Comparing maximum gap near the Fermi level and defect formation energy across point defects in crystals that contain aluminium

In this example we look at 10 point defects in crystals that contain aluminium. For each of them the table gives the maximum gap near the Fermi level and defect formation energy, all calculated with r2SCAN using the unnamed plane-wave code.

| crystal | crystal structure | defect | max. gap near the Fermi level (eV) | defect formation energy (eV) |
|---|---|---|---|---|
| Al3InO6 | R3 | Al vacancy (site 1 of 3), cell of 39 atoms | 3.457 | 12.39 |
| Al3GaO6 | R3 | Al vacancy (site 3 of 3), cell of 69 atoms | 5.062 | 13.05 |
| AlP | wurtzite | F interstitial, cell of 37 atoms | 2.283 | -1.90 |
| LiAlO2 | R-3m | Al vacancy, cell of 63 atoms | 6.866 | 12.66 |
| Al2O3 | C2/m | O vacancy (site 2 of 3), cell of 59 atoms | 4.194 | 6.80 |
| GaAlP2 | R3m | Al vacancy, cell of 27 atoms | 0.654 | 3.40 |
| Ba2AlSbO6 | P4/mmm | O vacancy (next to 2 Sb), cell of 29 atoms | 0.472 | 3.97 |
| LiAlCo4Se8 | F-43m | Se vacancy (next to 1 Al and 3 Co), cell of 27 atoms | 0.287 | 3.28 |
| MgAl2H8 | – | Al vacancy, sheet, cell of 43 atoms | 2.501 | 6.75 |
| Y3Al2GaIn2N8 | Cm | Y-on-In antisite (site 2 of 2), cell of 32 atoms | 1.794 | -3.98 |

- As a rule of thumb for this table, a higher defect formation energy mostly comes with a larger maximum gap near the Fermi level, even if not every pair of crystals follows it.
- An exception can be found in the O vacancy in Ba2AlSbO6 and the F interstitial in AlP. With 3.97 eV, the O vacancy in Ba2AlSbO6 has a higher defect formation energy than the F interstitial in AlP with -1.90 eV, yet its maximum gap near the Fermi level (0.472 eV) is smaller than the maximum gap near the Fermi level of the F interstitial in AlP (2.283 eV).
- Likewise, the Se vacancy in LiAlCo4Se8 and the Y-on-In antisite in Y3Al2GaIn2N8 do not follow the pattern. With 3.28 eV, the Se vacancy in LiAlCo4Se8 has the higher defect formation energy, compared with -3.98 eV for the Y-on-In antisite in Y3Al2GaIn2N8, and yet the maximum gap near the Fermi level of the Se vacancy in LiAlCo4Se8, which is 0.287 eV, is smaller than that of the Y-on-In antisite in Y3Al2GaIn2N8, which is 1.794 eV.
- It can also help to split the table into groups. The 5 crystals that contain oxygen have a mean maximum gap near the Fermi level of 4.010 eV, while the rest have a mean of 1.504 eV.
- Of all the crystals listed, the Al vacancy in LiAlO2 has the largest maximum gap near the Fermi level (6.866 eV) and the Se vacancy in LiAlCo4Se8 the smallest (0.287 eV).